In the table that follows, 10 films with (110) faces are listed together with their electron affinity and band gap, as calculated with r2SCAN in GPAW. Relaxation of the crystal structures had been carried out with PBE before the present calculations were made.

| crystal | crystal structure | film | electron affinity (eV) | band gap (eV) |
|---|---|---|---|---|
| TiSnSe4(110) | Imma | 5.3 Å | 5.179 | 0.7 |
| BP(110) | – | 10 Å, P at the surface | 5.032 | 0.8 |
| AlAs(110) | zinc blende | 6.1 Å | 5.029 | 0.6 |
| SiGeSn2(110) | C2/m | 18.3 Å, H-capped | 4.159 | 0.5 |
| GaP(110) | zinc blende | 11.7 Å | 4.151 | 1.5 |
| GaAs(110) | zinc blende | 10.2 Å | 4.079 | 1.1 |
| InP(110) | zinc blende | 10.5 Å | 4.043 | 1.4 |
| CdTe(110) | zinc blende | 11.7 Å | 3.873 | 1.7 |
| SiC(110) | zinc blende | 9.3 Å, H-capped | 2.859 | 2.4 |
| CsI(110) | rock salt | 16.7 Å | 1.306 | 4.1 |

A tendency is seen for the electron affinity to decrease as the band gap increases: crystals with a larger band gap mostly show a smaller electron affinity. Comparison of TiSnSe4(110) with SiGeSn2(110) shows a departure from this pattern. The band gap of TiSnSe4(110) is larger (0.7 eV compared with 0.5 eV), whereas its electron affinity is larger (5.179 eV compared with 4.159 eV). The values of the electron affinity extend from 1.306 eV, obtained for CsI(110), up to 5.179 eV, obtained for TiSnSe4(110).